# Computed mean nearest-neighbour distance, band gap, density and lattice parameter b of crystals of space group Pnnm

The table holds calculated mean nearest-neighbour distance, band gap, density and lattice parameter b. It covers 7 crystals of space group Pnnm. The method is HSE06, and the program is VASP.

```
crystal  mean nearest-neighbour distance (Å)  band gap (eV)  density (g/cm³)   b (Å)
LaAuTe2                               2.7652          1.998             7.01  8.0587
LaAuS2                                2.4638          2.435             6.45  7.3276
LaAuSe2                               2.5889          2.310             7.12  7.5822
LaAuO2                                2.1145          3.375             8.92  6.4503
SiN                                   1.7355          2.664             2.81  7.2152
Mg2C3                                 1.6678          2.447             2.25  6.3951
CN                                    1.4242          5.374             3.55  5.2623
```

A larger lattice parameter b tends to go with a larger mean nearest-neighbour distance. SiN and LaAuO2 run against this tendency. The lattice parameter b of SiN is larger, at 7.2152 Å against 6.4503 Å. Yet its mean nearest-neighbour distance is smaller, at 1.7355 Å against 2.1145 Å. The series LaAuO2 6.4503 Å, LaAuS2 7.3276 Å, LaAuSe2 7.5822 Å, LaAuTe2 8.0587 Å replaces one element by the next one down its group. Each step raises the lattice parameter b. The lattice parameter b ranges from 5.2623 Å for CN to 8.0587 Å for LaAuTe2. For the 4 crystals that contain lanthanum, the lattice parameter b averages 7.3547 Å. For all others it averages 6.2909 Å.